In the table below are the density of states near the Fermi level, maximum atomic spin moment and degree of spin polarisation near the Fermi level of 12 crystals that contain palladium. These values were not taken from elsewhere but calculated by us with PBEsol in GPAW 26.7.0.

```
crystal            DOS within 0.2 eV of the Fermi level (states/eV per atom)  max. spin moment of an atom (μB)  degree of spin polarisation (%)
BaMnPd2 (P4/mmm)                                                         0.5                             3.873                             12.0
Fe3Pd3Pt2 (P-4m2)                                                        0.9                             2.980                             48.5
Fe2CoPd (Cmcm)                                                           0.7                             2.686                             56.7
Fe2CoPdB2 (Cm)                                                           0.8                             2.155                             43.3
CoPd (Pm)                                                                1.0                             1.927                             70.3
Co2NiPd (P4/mmm)                                                         1.3                             1.758                             74.6
FeAgPd2O4 (C2/m)                                                         0.6                             1.706                             25.6
CoPd4PtSi3 (Pm)                                                          0.5                             0.829                             40.1
Ni5Pd2Pt (Cmmm)                                                          1.6                             0.794                             72.2
Ni3Pd (Pmmn)                                                             1.9                             0.738                             82.6
Ni2CuAgPd2 (Amm2)                                                        1.2                             0.604                             55.5
Co3Pd3Si2Ge (P-6)                                                        0.9                             0.563                             46.6
```

In most cases, the crystals whose degree of spin polarisation near the Fermi level is higher are also those whose density of states near the Fermi level is higher. The comparison between Fe2CoPd and Co3Pd3Si2Ge runs the other way. Although the degree of spin polarisation near the Fermi level of Fe2CoPd is higher, at 56.7 % against 46.6 %, its density of states near the Fermi level is lower, at 0.7 states/eV per atom against 0.9 states/eV per atom. The 4 crystals that contain nickel have a mean density of states near the Fermi level of 1.5 states/eV per atom, against 0.7 states/eV per atom for the remaining ones.